## Crystals of three elements: density of states near the Fermi level and volume per atom

For 13 crystals of three elements, the density of states near the Fermi level and volume per atom were calculated with LDA, using SIESTA 5.4.2, and the results are collected in the table.

```
crystal    structure  DOS within 0.2 eV of the Fermi level (states/eV per atom)  volume per atom (Å³)
Si5Ge2C3         R3m                                                        0.2                 13.43
Cu2TeS          P4mm                                                        0.6                 17.89
SiGe3C2         P3m1                                                        0.3                 14.93
ZnSnAs2          R3m                                                        0.1                 24.82
Ca2NbO4       I4/mmm                                                        0.4                 12.97
TaMoTe4        P-6m2                                                        0.5                 24.91
Mg2ScTa         Pmm2                                                        0.9                 19.38
Zr3CN            R3c                                                        0.8                 14.36
Ti2Se3S           Cm                                                        0.3                 19.41
ScIn3C3        P-6m2                                                        0.6                 17.19
TaVS5           I4mm                                                        0.6                 30.25
Si3Ge3Sn2        R3m                                                        0.1                 24.28
TiMoS4          P2/m                                                        0.5                 17.39
```

With a volume per atom of 19.38 Å³ for Mg2ScTa and 19.41 Å³ for Ti2Se3S, the two crystals are almost alike in this respect, yet their density of states near the Fermi level differs markedly, 0.9 states/eV per atom compared with 0.3 states/eV per atom. In these data the density of states near the Fermi level does not follow the volume per atom in any evident way.